Using PBEsol in CP2K 2026.2, the mean nearest-neighbour distance, minimum optical phonon frequency and maximum zone-centre phonon frequency without LO shift were calculated for 8 crystals that contain tungsten, and the results are tabulated below. Mean atomic masses are given for reference and follow from the formulae.

| crystal | structure | mean nearest-neighbour distance (Å) | min. optical phonon at Γ (cm⁻¹) | max. phonon at Γ, no LO shift (cm⁻¹) | mean atomic mass (u) |
|---|---|---|---|---|---|
| WMoO6 | Cmm2 | 1.776 | 73 | 1022.5 | 47 |
| WB2 | P6/mmm | 1.958 | 220 | 867.5 | 68 |
| WSiC2 | P6_3mc | 1.929 | 59 | 779.2 | 59 |
| TiWC2 | P-6m2 | 2.065 | 262 | 737.9 | 64 |
| WSi2 | P6_222 | 2.567 | 155 | 422.7 | 80 |
| TaAl6W | P4/mmm | 2.710 | 101 | 364.9 | 66 |
| WAs | I4_1md | 2.556 | 102 | 278.3 | 129 |
| ReW3 | Immm | 2.703 | 110 | 219.3 | 184 |

As a tendency, a larger mean nearest-neighbour distance goes with a lower maximum zone-centre phonon frequency without LO shift. For WB2 and WSiC2 the order is different: WB2 has the larger mean nearest-neighbour distance (1.958 Å versus 1.929 Å), while its maximum zone-centre phonon frequency without LO shift (867.5 cm⁻¹) is higher than that of WSiC2 (779.2 cm⁻¹). WMoO6 has the highest maximum zone-centre phonon frequency without LO shift (1022.5 cm⁻¹), while ReW3 has the lowest maximum zone-centre phonon frequency without LO shift (219.3 cm⁻¹).